We report the minimum direct gap, ionisation energy and electron affinity of 11 films with (100) faces. Every value results from a calculation with PBE+D3 in SIESTA. The crystal structures come from a prior relaxation with PBEsol.

| crystal | crystal structure | film | minimum direct gap (eV) | ionisation energy (eV) | electron affinity (eV) |
|---|---|---|---|---|---|
| BaSrBi(100) | Imm2 | 5.1 Å | 0.287 | 0.6 | 0.35 |
| CdO(100) | P4_2/mnm | 9.2 Å | 0.469 | 5.5 | 5.06 |
| Al2In3As5(100) | Imm2 | 6.3 Å | 0.700 | 5.1 | 4.56 |
| Hg5Te4S(100) | Imm2 | 9.1 Å | 1.025 | 5.1 | 4.03 |
| In5SbAs4(100) | I-4m2 | 4.4 Å | 1.266 | 4.7 | 3.47 |
| CsPbBr3(100) | I4/mcm | 4.1 Å | 1.840 | 5.7 | 3.83 |
| Al3Ga2As3P2(100) | Imm2 | 4.0 Å | 1.887 | 5.3 | 3.43 |
| Ga2O3(100) | C2/m | 17.9 Å | 2.204 | 7.0 | 4.79 |
| MgSiN2(100) | Pna2_1 | 7.9 Å | 2.319 | 4.6 | 2.35 |
| Cd2HgF6(100) | Immm | 7.7 Å | 2.376 | 7.0 | 4.58 |
| Zn5Te4Se(100) | Imm2 | 4.2 Å | 2.863 | 5.4 | 2.50 |

A higher ionisation energy mostly goes with a larger electron affinity in this set. One exception is Zn5Te4Se(100): its ionisation energy is higher than that of Al2In3As5(100) (5.4 eV against 5.1 eV), yet its electron affinity is smaller (2.50 eV against 4.56 eV).